Distance to the site's neighbours and density of states near the Fermi level of point defects in crystals that contain tungsten

The table lists the distance to the site's neighbours and density of states near the Fermi level of 16 point defects in crystals that contain tungsten, calculated with PBEsol in GPAW.

```
crystal   crystal structure                                                               defect  mean distance to neighbours (Å)  DOS within 0.4 eV of the Fermi level (states/eV per atom)
AlW3C2             P6_3/mmc                                                             16.7% Cr                             1.91                                                      0.669
VWC2                   Pmm2                                                              12.5% B                             2.19                                                      0.733
WMoC2                  Pmm2                                                                25% P                             2.31                                                      0.216
NbWS4                     –                                                       6.25% P, sheet                             2.42                                                      0.497
WMoTe4                    –                                                       6.25% P, sheet                             2.44                                                      0.286
WSi2                 I4/mmm  Ta-doped, −3.6% biaxial strain in the (001) plane, cell of 27 atoms                             2.59                                                      0.185
W4Si5Ge3               Amm2                                                             8.33% Mo                             2.64                                                      0.180
ReW                    Cmmm                                                               25% Mn                             2.67                                                      0.844
WSiGe                  I4mm                                           As-doped, cell of 27 atoms                             2.68                                                      0.210
WGe2                 I4/mmm                                           Sn-doped, cell of 27 atoms                             2.77                                                      0.276
NbWMo                  P3m1                                                               25% Ag                             2.79                                                      0.721
NbWSe4                    –                                                        25% Bi, sheet                             2.81                                                      0.353
Nb2W2Mo                  Cm                                                               25% Zr                             2.82                                                      0.685
TiWBSe                P-6m2                                            I-doped, cell of 32 atoms                             2.87                                                      0.435
W7Mo                   Pm-3                                                               25% Pb                             2.89                                                      0.564
ZrAl6W                 C2/m                      8.33% Sn, +1% biaxial strain in the (001) plane                             2.91                                                      0.280
```

The largest distance to the site's neighbours in the table belongs to ZrAl6W with 8.33% Sn, 2.91 Å, the smallest to AlW3C2 with 16.7% Cr, 1.91 Å. Here the density of states near the Fermi level says little about the distance to the site's neighbours. VWC2 with 12.5% B and NbWMo with 25% Ag have nearly the same density of states near the Fermi level, 0.733 states/eV per atom and 0.721 states/eV per atom, but clearly different distances to the site's neighbours, 2.19 Å and 2.79 Å.